Listed below are 7 crystals that contain silicon together with their degree of spin polarisation near the Fermi level, net spin moment per atom and density of states near the Fermi level, as calculated in CP2K 2026.2 at the PBEsol level. Before these calculations, the structures were relaxed using PBE, which is not the method used for the values here. Bear in mind that the mean atomic mass is a property of the formula alone and not an output of the calculations. A word of caution: calculations like these cannot establish that every crystal listed can be made, and some exist only on paper.

| crystal | degree of spin polarisation (%) | net moment per atom (μB) | DOS within 0.2 eV of the Fermi level (states/eV per atom) | mean atomic mass (u) |
|---|---|---|---|---|
| CrSi2 (fluorite) | 1.84 | 0.937 | 0.5 | 36.1 |
| CrCoSi2 (P2_1) | 12.47 | 0.117 | 0.8 | 41.8 |
| Hf2Ti2VSi3 (Pm) | 2.64 | 0.074 | 0.7 | 73.5 |
| TaMnSi4 (C2/m) | 0.19 | 0.120 | 0.3 | 58.0 |
| FeSiGe (Ima2) | 23.02 | 0.360 | 0.4 | 52.2 |
| CoPtRu2Si4 (Pm) | 22.89 | 0.045 | 0.4 | 71.1 |
| HfCoNiSi2 (I-4m2) | 3.72 | 0.148 | 0.6 | 70.5 |

As a general trend, a crystal with a larger net spin moment per atom tends to have a lower mean atomic mass. Compare HfCoNiSi2 with CrCoSi2. The net spin moment per atom is 0.148 μB for HfCoNiSi2 and 0.117 μB for CrCoSi2, so HfCoNiSi2 has the larger net spin moment per atom, but its mean atomic mass is higher: 70.5 u against 41.8 u. Averaged over the 3 crystals that contain cobalt, the net spin moment per atom is 0.103 μB. For the remaining crystals it is 0.373 μB. For the net spin moment per atom, the extremes are CrSi2 (0.937 μB) and CoPtRu2Si4 (0.045 μB), the former being the largest and the latter the smallest.